## Mean nearest-neighbour distance, work function and surface energy calculated for films that contain boron

The table below gives the mean nearest-neighbour distance, work function and surface energy for 9 films that contain boron. All values were obtained from LDA calculations carried out in Quantum ESPRESSO.

| crystal | crystal structure | film | mean nearest-neighbour distance (Å) | work function (eV) | surface energy (J/m²) |
|---|---|---|---|---|---|
| AlB3As2P2(11-20) | R3m | 5.1 Å | 1.991 | 5.59 | 1.40 |
| NiMo2B2(010) | Immm | 6.7 Å | 2.016 | 5.37 | 3.57 |
| FeB(001) | Pnma | 7.9 Å | 1.889 | 5.14 | 3.67 |
| FeNiB2(010) | Amm2 | 5.6 Å | 1.893 | 5.10 | 3.53 |
| B2PN(11-20) | R3m | 10.1 Å | 1.628 | 5.01 | 0.76 |
| MoB(110) | I4_1/amd | 6.5 Å | 1.985 | 4.97 | 3.17 |
| Re2B(101) | I4/mcm | 3.5 Å | 2.248 | 4.84 | 3.66 |
| Ta2Nb2BC(10-10) | P-3m1 | 5.4 Å | 2.229 | 4.09 | 2.80 |
| TiB(001) | Pnma | 6.7 Å | 1.984 | 3.89 | 3.56 |

The mean nearest-neighbour distance and the work function vary largely independently of one another in the present data. AlB3As2P2(11-20) and TiB(001) have nearly the same mean nearest-neighbour distance (1.991 Å and 1.984 Å) but clearly different values of the work function (5.59 eV and 3.89 eV).